# A look at entropy at 298 K and longitudinal speed of sound across crystals that contain phosphorus

Here are 16 crystals that contain phosphorus, and for each one we've got the entropy at 298 K and longitudinal speed of sound, computed with PET-OMAD-S using UPET 0.3.1.

| crystal | structure | entropy at 298 K (J/(K·mol of atoms)) | longitudinal speed of sound (km/s) |
|---|---|---|---|
| La4P3Se | Pm-3m | 38.0 | 4.1 |
| Y4Sb3P | Pm-3m | 38.0 | 4.5 |
| CdSiAsP | I2_12_12_1 | 30.6 | 5.0 |
| GaInP2 | P3m1 | 30.2 | 5.1 |
| LiCdP | half-Heusler | 29.8 | 4.9 |
| Li4Zn4As3P | P-43m | 28.7 | 5.1 |
| Sc4SbP3 | Pm-3m | 27.6 | 6.3 |
| ZnGeP2 | I-42d | 27.0 | 5.8 |
| AlGa2P3 | P3m1 | 25.3 | 6.2 |
| Ta3NbP4 | C2 | 24.6 | 5.7 |
| NbP | I4_1md | 22.6 | 6.8 |
| AlP | wurtzite | 21.9 | 7.6 |
| AlPO4 | I-4 | 16.4 | 4.8 |
| Al4PN3 | P-43m | 13.9 | 9.2 |
| B3P2N | Imm2 | 8.7 | 11.6 |
| B3PN2 | Imm2 | 6.3 | 12.9 |

The highest longitudinal speed of sound in the table belongs to B3PN2, at 12.9 km/s, and the lowest to La4P3Se, at 4.1 km/s. Crystals with a higher entropy at 298 K mostly have a lower longitudinal speed of sound. It doesn't hold for Sc4SbP3 compared with AlPO4. Its entropy at 298 K is higher (27.6 J/(K·mol of atoms) against 16.4 J/(K·mol of atoms)), yet its longitudinal speed of sound, at 6.3 km/s, is higher than that of AlPO4, at 4.8 km/s. Averaged over the 3 crystals that contain nitrogen, longitudinal speed of sound comes to 11.2 km/s. For all the others it's 5.5 km/s.